**Results for crystals that contain boron: density and volume per atom**

The following table gives the density and volume per atom for 15 crystals that contain boron. The values are results of r2SCAN calculations run in VASP. The mean atomic mass is obtained from the formula of each compound and is therefore not an outcome of the calculations.

```
crystal           density (g/cm³)  mean atomic mass (u)  volume per atom (Å³)
YbB (Immm)                    8.4                    92                 18.14
B2BiAs (R3m)                  7.4                    76                 17.06
B2BiAs (P-4m2)                7.5                    76                 16.90
InB3As4 (Pmm2)                5.5                    56                 16.73
Zr2B (P6/mmm)                 6.5                    64                 16.41
ZrB (NiAs type)               5.5                    51                 15.44
BAs (rock salt)               5.8                    43                 12.19
TiB (rock salt)               4.2                    29                 11.64
RhIr2B2 (I4/mmm)             14.9                   102                 11.35
KB3H8 (Cmcm)                  1.1                     7                  9.69
NbB2 (P6/mmm)                 6.9                    38                  9.23
WB3 (Fm-3m)                  10.0                    54                  8.97
B6P (R-3m)                    2.6                    14                  8.72
BC5 (P3m1)                    3.3                    12                  5.96
BN (zinc blende)              3.5                    12                  5.90
```

The volume per atom and the mean atomic mass show a broad tendency to go together. Crystals with a larger volume per atom mostly also have a higher mean atomic mass. A counterexample is provided by InB3As4 and RhIr2B2. The former has the larger volume per atom, 16.73 Å³ as opposed to 11.35 Å³, but the lower mean atomic mass, 56 u as opposed to 102 u. Of all crystals listed, YbB shows the largest volume per atom (18.14 Å³). At the other end of the range stands BN, with 5.90 Å³.